Below are 13 point defects in crystals that contain aluminium with their change in volume per atom, density of states near the Fermi level and distance to the site's neighbours, as calculated in VASP with PBEsol.

| crystal | crystal structure | defect | change in volume (%) | DOS within 0.4 eV of the Fermi level (states/eV per atom) | mean distance to neighbours (Å) |
|---|---|---|---|---|---|
| TiAl6W | C2/m | In-doped, cell of 24 atoms | 1.9 | 0.315 | 2.8399 |
| TiAlNiRu | P4mm | 12.5% Sc | 0.9 | 0.418 | 2.7892 |
| Al3Co2 | C2/m | 25% Fe | -0.1 | 0.615 | 2.5811 |
| Al4SbAs2N | Pmm2 | Si-doped, cell of 32 atoms | 0.0 | 0.136 | 2.3811 |
| CrAlMo | I4mm | 11.1% Si | -0.9 | 0.757 | 2.7870 |
| Al3Cu | C2/m | Ge-doped, cell of 36 atoms | 0.2 | 0.354 | 2.7790 |
| Al3InC3 | P-6m2 | P-doped, cell of 28 atoms | 3.4 | 0.238 | 2.3293 |
| AlRu | P4/mmm | 6.25% Ga, +3% biaxial strain in the (001) plane | -0.1 | 0.756 | 2.7840 |
| TiAl | P4/mmm | In-doped, cell of 32 atoms | 1.0 | 0.863 | 2.8803 |
| ZrHf2Al | Pmm2 | 25% Ti | 0.5 | 0.977 | 3.0684 |
| Nb3Al | Pm-3n | W-doped, cell of 32 atoms | -0.4 | 1.229 | 2.9549 |
| La3Al | Cu3Au type | Hf-doped, cell of 32 atoms | -1.6 | 1.110 | 3.3286 |
| AlIr | CsCl type | Pt-doped, cell of 32 atoms | 0.5 | 0.421 | 2.6073 |

On the whole, the density of states near the Fermi level and the distance to the site's neighbours go up together: a higher density of states near the Fermi level tends to come with a larger distance to the site's neighbours. Al3Co2 with 25% Fe and In-doped TiAl6W go the other way. Although the density of states near the Fermi level of Al3Co2 with 25% Fe (0.615 states/eV per atom) is higher than that of In-doped TiAl6W (0.315 states/eV per atom), the distance to the site's neighbours of Al3Co2 with 25% Fe (2.5811 Å) is smaller than that of In-doped TiAl6W (2.8399 Å).